### Shear modulus, density, mean nearest-neighbour distance and bulk modulus of crystals of space group Imm2

The table lists 8 crystals of space group Imm2 with their shear modulus, density, mean nearest-neighbour distance and bulk modulus. All values were calculated with MACE-MPA-0 in MACE.

| crystal | shear modulus (GPa) | density (g/cm³) | mean nearest-neighbour distance (Å) | bulk modulus (GPa) |
|---|---|---|---|---|
| MgCd3HgTe5 | 12 | 5.47 | 2.86 | 33.50 |
| GeSn8C | 16 | 5.84 | 2.63 | 52.81 |
| KLaSb | 16 | 4.67 | 3.34 | 32.46 |
| Si9Sn5 | 21 | 4.01 | 2.50 | 70.42 |
| MgZn3CoO5 | 63 | 5.91 | 2.15 | 160.94 |
| Ta2NbCo12Mo | 100 | 10.83 | 2.49 | 232.93 |
| Pd3Rh5Mo | 102 | 11.68 | 2.69 | 223.48 |
| Ti2VW3N6 | 159 | 11.28 | 2.13 | 360.56 |

Ti2VW3N6 has the highest bulk modulus in the table, 360.56 GPa. KLaSb has the lowest, 32.46 GPa. As a rule, the shear modulus is higher where the bulk modulus is higher. The rule does not always hold. Among the departures from this tendency is MgCd3HgTe5. Its bulk modulus of 33.50 GPa exceeds the 32.46 GPa of KLaSb, whereas its shear modulus (12 GPa) is lower than the 16 GPa found for KLaSb.